## Crystals that contain bromine: calculated effective hole mass, band gap and effective electron mass

This table collects the calculated effective hole mass, band gap and effective electron mass of 7 crystals that contain bromine. VASP serves for all calculations, which use SCAN.

| crystal | structure | hole mass (mₑ) | band gap (eV) | electron mass (mₑ) |
|---|---|---|---|---|
| CsGeBr3 | cubic perovskite | 0.06 | 0.63 | 0.112 |
| CsPbI2Br | P4/mmm | 0.15 | 1.57 | 0.173 |
| RbPbBr3 | cubic perovskite | 0.16 | 1.89 | 0.212 |
| CsPbBr3 | cubic perovskite | 0.16 | 1.90 | 0.216 |
| Mg4AsBr5 | P-62m | 1.75 | 2.40 | 0.270 |
| CsCaBr3 | cubic perovskite | 1.38 | 5.17 | 0.344 |
| RbZn2BBr2O3 | R32 | 2.12 | 4.26 | 0.434 |

The largest band gap belongs to CsCaBr3 (5.17 eV) and the smallest band gap to CsGeBr3 (0.63 eV). The band gap and the effective electron mass follow a common trend: where the band gap is larger, the effective electron mass is usually larger too. The trend does not hold for CsCaBr3 and RbZn2BBr2O3. Although the band gap of CsCaBr3 is larger (5.17 eV against 4.26 eV), its effective electron mass is smaller (0.344 mₑ against 0.434 mₑ).